Values of formation energies across crystals of space group P-43m

We ran RPA@r2SCAN calculations in VASP on 18 crystals of space group P-43m and collected their formation energies in the table below. We did not relax the structures again here. They come from an earlier relaxation with r2SCAN. Unlike the other columns, the mean atomic mass is simply worked out from the formula.

```
crystal   mean atomic mass (u)  formation energy (eV/atom)
Hg3PbS4                 117.15                     -0.2520
Al3InN4                  31.47                     -1.1423
ScIn3N4                  55.68                     -0.4370
Zn3GaN4                  40.24                      0.3789
Sc3InN4                  38.21                     -1.2777
Si4GeC3                  27.63                      0.1555
TaSi3Ge4                 69.47                      0.4333
Si3GeC4                  25.62                     -0.1922
Be3CuS4                  27.35                     -1.0135
SiGe3C4                  36.75                      0.1140
Be4Se3O                  36.12                     -1.2659
Be4S3O                   18.53                     -1.6211
ZnGa3N4                  41.32                     -0.2537
Si7Ge                    33.65                     -0.0019
SnC7                     25.35                      1.2974
In3BN4                   51.41                     -0.0072
AlIn3N4                  53.43                     -0.3821
GaB3N4                   19.77                     -0.7858
```

- The formation energy ranges from -1.6211 eV/atom for Be4S3O up to 1.2974 eV/atom for SnC7.
- In this table, the formation energy and the mean atomic mass show no clear relation to each other.
- Hg3PbS4 and ZnGa3N4 have nearly the same formation energy, -0.2520 eV/atom and -0.2537 eV/atom, but clearly different values of the mean atomic mass, 117.15 u and 41.32 u.
- The 3 crystals that contain beryllium have a mean formation energy of -1.3002 eV/atom. The others average -0.1569 eV/atom.